All values of formation energy, volume per atom, effective electron mass and effective hole mass in this table come from PBEsol calculations performed with VASP 6.6.1 on 12 crystals that contain selenium.

```
crystal      structure  formation energy (eV/atom)  volume per atom (Å³)  electron mass (mₑ)  hole mass (mₑ)
Mg3CdTe3Se        Pmm2                     -0.7737                31.809                 0.2           0.357
ZrSnPb2Se6          Cm                     -0.5502                31.343                 0.5           0.816
Cd4Te2SeS           Cm                     -0.4514                30.213                 0.1           0.173
MgCd3Te2SeS       Pmm2                     -0.6097                29.671                 0.1           0.523
CaMgInAgSe4        I-4                     -0.9039                28.631                 0.2           0.578
Ti3SnSe8           P-4                     -0.6590                27.510                 1.0           1.230
Zn5Te3Se2        I-4m2                     -0.4854                25.668                 0.1           0.189
ZrHfSi2Se8       I-4m2                     -0.7460                24.251                 0.2           0.833
MgZnSe2         Pca2_1                     -0.9325                24.231                 0.1           0.386
LiSe2C          P2_1/c                     -0.0834                20.005                 0.6           0.823
GaCuSeS            P-4                     -0.5309                19.854                 0.1           0.250
Li2SeS          P6_3mc                     -0.9172                17.262                 0.3           0.677
```

With -0.0834 eV/atom, LiSe2C shows the highest formation energy in the table, while the lowest formation energy, -0.9325 eV/atom, belongs to MgZnSe2. No clear relation between the formation energy and the effective hole mass is apparent in this table. On average, crystals that contain magnesium (4 of them) show a formation energy of -0.8050 eV/atom, and the others one of -0.5529 eV/atom.